## Table of transverse speed of sound and density for crystals that contain oxygen

Here are 10 crystals that contain oxygen. The transverse speed of sound and density in each row come from PBEsol calculations run in VASP.

```
crystal     structure  transverse speed of sound (km/s)  density (g/cm³)
Be4SO3          P-43m                               6.4             2.81
CdTeO4         Pmn2_1                               1.8             5.74
Sr3MgO4         Pm-3m                               3.7             4.70
ZrHfTiGeO8        I-4                               2.7             6.88
Ba2YNbO6        Fm-3m                               3.6             6.14
MoO3             Cmcm                               3.6             4.24
Sr2CuO3          Immm                               3.3             5.56
ScAlGa2O6          R3                               4.3             5.18
ZnCdO2       I4_1/amd                               2.7             7.58
Pb3BPO3      P6_3/mmc                               1.7             8.31
```

The density ranges from 2.81 g/cm³ for Be4SO3 up to 8.31 g/cm³ for Pb3BPO3. Crystals with a higher density mostly have a lower transverse speed of sound. MoO3 and ScAlGa2O6 are one counterexample. The density of ScAlGa2O6 (5.18 g/cm³) is higher than that of MoO3 (4.24 g/cm³), but the transverse speed of sound of ScAlGa2O6 (4.3 km/s) is higher than that of MoO3 (3.6 km/s).